Calculated mean nearest-neighbour distance and formation energy of crystals that contain hafnium

The table below lists the mean nearest-neighbour distance and formation energy of 18 crystals that contain hafnium, calculated with PBE in the unnamed code.

| crystal | structure | mean nearest-neighbour distance (Å) | formation energy (eV/atom) |
|---|---|---|---|
| Sr2ZrHfO6 | Fm-3m | 2.2500 | -3.27 |
| SrCaHfSnO6 | Pmmm | 2.2183 | -2.68 |
| HfWO5 | Pmn2_1 | 1.8987 | -2.61 |
| BaSrHfRuO6 | F-43m | 2.1877 | -2.54 |
| KHf2BiO6 | C2/m | 2.1023 | -2.52 |
| ZrHfGe2O8 | Cm | 1.9379 | -2.46 |
| Sr2HfPbO6 | P4/mmm | 2.2591 | -2.43 |
| Ca2HfRuO6 | P4/mmm | 2.1476 | -2.41 |
| HfTi2PbO6 | P4/mmm | 2.0961 | -2.32 |
| HfSO5 | Pnma | 1.6085 | -2.23 |
| Zr2Hf2CN3 | Cmmm | 2.2910 | -1.56 |
| ZrHf2Ta2N5 | Imm2 | 2.2320 | -1.35 |
| ZrHf2SnS8 | R3m | 2.6204 | -0.97 |
| HfNb3C2N2 | P-6m2 | 2.2266 | -0.96 |
| ZrHf2SnSe8 | R3m | 2.7484 | -0.80 |
| Hf2Si2PI | P4mm | 2.6850 | -0.61 |
| HfAl3 | I4/mmm | 2.8260 | -0.40 |
| ZrHfTi2Mo8 | P3m1 | 2.7610 | -0.05 |

At 2.8260 Å, the mean nearest-neighbour distance of HfAl3 is the largest in the set. At the other end, HfSO5 has a mean nearest-neighbour distance of 1.6085 Å. As a rule, though not in every case, the formation energy is higher where the mean nearest-neighbour distance is larger. For Sr2ZrHfO6 and HfSO5 the pattern is reversed: Sr2ZrHfO6 has the larger mean nearest-neighbour distance (2.2500 Å vs 1.6085 Å) but the lower formation energy (-3.27 eV/atom vs -2.23 eV/atom). It should be borne in mind that calculations of this kind leave open whether each crystal can be made, as some exist only on paper.